**Mean nearest-neighbour distance, minimum direct gap and density across crystals that contain sulfur, computed values**

This report covers 16 crystals that contain sulfur. Their mean nearest-neighbour distance, minimum direct gap and density were obtained from PBE+D3(BJ) calculations carried out with VASP.

```
crystal              mean nearest-neighbour distance (Å)  minimum direct gap (eV)  density (g/cm³)
NaHS (Pbcm)                                        1.828                    3.234             1.93
SeS (P2)                                           2.194                    1.072             3.82
MgAlGaS4 (R3m)                                     2.339                    0.410             2.98
WMoS4 (P-3m1)                                      2.403                    1.526             6.51
HfPt3S8 (C2/m)                                     2.407                    0.951             7.33
ZrPtS4 (P2/m)                                      2.449                    0.829             5.83
GaTlS2 (P-6m2)                                     2.483                    0.287             5.75
Hf2TiSnS8 (P2/m)                                   2.488                    0.560             5.11
PtSn2Se5S (Cm)                                     2.517                    0.814             6.67
As2S3 (R-3m)                                       2.522                    0.710             4.13
Hf3SnS8 (P2/m)                                     2.534                    1.119             5.75
Sn4SeS7 (Cm)                                       2.590                    1.121             4.70
SbSCl (Pnma)                                       2.613                    1.734             4.25
In8Te3Se3S2 (P3m1)                                 2.701                    0.160             5.40
Sb4TeSeS2I4 (Pm)                                   2.792                    1.096             5.69
Rb2S (antifluorite)                                3.339                    2.464             2.94
```

Knowing the minimum direct gap of a crystal in this table tells you little about its mean nearest-neighbour distance. Rb2S has the largest mean nearest-neighbour distance in the table, at 3.339 Å, and NaHS has the smallest mean nearest-neighbour distance, at 1.828 Å.